What this table holds is the distance to the site's neighbours and change in volume per atom of 6 point defects in crystals that contain tellurium. None of it is measured: every value comes from rev-vdW-DF2 calculations run in VASP 6.6.1.

```
crystal	crystal structure	defect	mean distance to neighbours (Å)	change in volume (%)
WMoTe4	P-3m1	25% Bi	3.171	3.22
Ge2Sb2Te5	P-3m1	5% I	3.150	0.36
CrSiTe3	R-3	Ag-doped, cell of 30 atoms	2.905	0.45
NbMoTe4	P-6m2	25% Sb, +2.4% biaxial strain in the (0001) plane	2.765	-0.96
MoTe2	P6_3/mmc	Fe-doped, +2% biaxial strain in the (0001) plane, cell of 24 atoms	2.643	-0.86
WMoTeS3	P3m1	P-doped, cell of 24 atoms	2.454	-0.85
```

If you run down the column, WMoTe4 with 25% Bi has the largest distance to the site's neighbours at 3.171 Å, and P-doped WMoTeS3 has the smallest at 2.454 Å. There is a tendency here: where the change in volume per atom is larger, the distance to the site's neighbours is usually larger too. The tendency does not hold for every pair. P-doped WMoTeS3 has the larger change in volume per atom (-0.85 % against -0.96 % for NbMoTe4 with 25% Sb), yet its distance to the site's neighbours of 2.454 Å is smaller than that of NbMoTe4 with 25% Sb, at 2.765 Å.